Each of the 8 films that contain arsenic below was calculated with MACE-MPA-0 in MACE, and the table gives the resulting surface energy and mean nearest-neighbour distance.

| crystal | crystal structure | film | surface energy (J/m²) | mean nearest-neighbour distance (Å) |
|---|---|---|---|---|
| CoAs(001) | Pnma | 8.8 Å | 1.1 | 2.3231 |
| Al4SbAs2P(11-20) | R3m | 6.1 Å | 0.6 | 2.4254 |
| CaCo2As2(101) | I4/mmm | 11.2 Å | 1.0 | 2.4310 |
| Ga3SbAsP(11-20) | P3m1 | 6.2 Å | 0.5 | 2.4371 |
| Al3SbAs2(100) | Imm2 | 4.1 Å | 0.5 | 2.4703 |
| In2AsP(11-20) | P3m1 | 6.3 Å | 0.5 | 2.5693 |
| Ga2InSb2As(11-20) | P3m1 | 8.8 Å | 0.4 | 2.6058 |
| Tl3AsSe3(11-20) | R3m | 14.7 Å | 0.2 | 2.7130 |

The mean nearest-neighbour distance ranges from 2.3231 Å for CoAs(001) up to 2.7130 Å for Tl3AsSe3(11-20). In most cases a crystal whose surface energy is higher than another's has a mean nearest-neighbour distance that is smaller. Compare CaCo2As2(101) and Al4SbAs2P(11-20): the surface energy is 1.0 J/m² for CaCo2As2(101) and 0.6 J/m² for Al4SbAs2P(11-20), while the mean nearest-neighbour distance is 2.4310 Å and 2.4254 Å. So here the higher surface energy goes with the larger mean nearest-neighbour distance.